Let me start with what is in the table: 8 crystals that contain lutetium and their band gap, formation energy, density and volume per atom, each value from a VASP calculation with r2SCAN. Calculations like these do not tell us whether every one of these crystals can actually be made, and some exist only on paper.

| crystal | band gap (eV) | formation energy (eV/atom) | density (g/cm³) | volume per atom (Å³) |
|---|---|---|---|---|
| LuScO3 (R-3c) | 3.5 | -3.616 | 6.63 | 13.42 |
| LuNbO4 (I4_1/amd) | 4.5 | -3.345 | 6.52 | 14.09 |
| LuAl4In3O12 (R3) | 3.4 | -2.818 | 6.69 | 10.16 |
| LuPb2AsO6 (P4/mmm) | 0.0 | -1.748 | 9.34 | 13.52 |
| LuPtSn (P-62m) | 0.0 | -1.141 | 12.97 | 20.86 |
| LaLuRu6Si4 (P6/mmm) | 0.0 | -0.657 | 8.82 | 16.20 |
| LuAl2 (cubic Laves) | 0.0 | -0.551 | 6.65 | 19.07 |
| LuYIn6 (P4/mmm) | 0.0 | -0.484 | 8.17 | 24.22 |

Of all the crystals here, LuPtSn gives the highest density, 12.97 g/cm³, and LuNbO4 the lowest density, 6.52 g/cm³. On the whole, density and band gap pull in opposite directions, in the sense that crystals whose density is higher mostly have a smaller band gap. One exception is LuAl4In3O12 against LuAl2: LuAl4In3O12 has the higher density (6.69 g/cm³ against 6.65 g/cm³), yet its band gap is larger, 3.4 eV against 0.0 eV. In density, LuScO3 and LuAl2 are almost level, 6.63 g/cm³ against 6.65 g/cm³. In band gap they are clearly apart, 3.5 eV against 0.0 eV.